This table holds calculated transverse speed of sound, maximum zone-centre phonon frequency without LO shift and mean nearest-neighbour distance for 9 crystals of space group C2/m that contain gallium. The method was MACE-MPA-0, and the program MACE 0.3.16.

| crystal | transverse speed of sound (km/s) | max. phonon at Γ, no LO shift (cm⁻¹) | mean nearest-neighbour distance (Å) |
|---|---|---|---|
| YAl6GaN8 | 5.371 | 804.73 | 2.0099 |
| Sc5GaN6 | 5.341 | 628.52 | 2.2217 |
| ScGaIn4N6 | 3.378 | 549.78 | 2.2747 |
| Ga4SnO8 | 3.339 | 707.54 | 1.9093 |
| AlGa2Cu3O6 | 3.249 | 651.94 | 1.9024 |
| Li2GaInO4 | 3.238 | 540.66 | 2.0671 |
| AlGa2Ag3O6 | 2.994 | 619.88 | 2.0058 |
| AlGa2Au3O6 | 2.358 | 562.73 | 2.0062 |
| SrLaGa8 | 1.905 | 219.11 | 2.7355 |

A higher maximum zone-centre phonon frequency without LO shift mostly goes together with a higher transverse speed of sound in this table. Against the tendency, Ga4SnO8 shows a higher maximum zone-centre phonon frequency without LO shift than Sc5GaN6 (707.54 cm⁻¹ against 628.52 cm⁻¹) together with a lower transverse speed of sound (3.339 km/s against 5.341 km/s). Among these crystals the transverse speed of sound is highest for YAl6GaN8 (5.371 km/s) and lowest for SrLaGa8 (1.905 km/s). A mean transverse speed of sound of 4.697 km/s is found for the 3 crystals that contain nitrogen, and one of 2.847 km/s for the others. The transverse speed of sound drops at each step of the series AlGa2Cu3O6 3.249 km/s, AlGa2Ag3O6 2.994 km/s, AlGa2Au3O6 2.358 km/s, in which one element descends its group.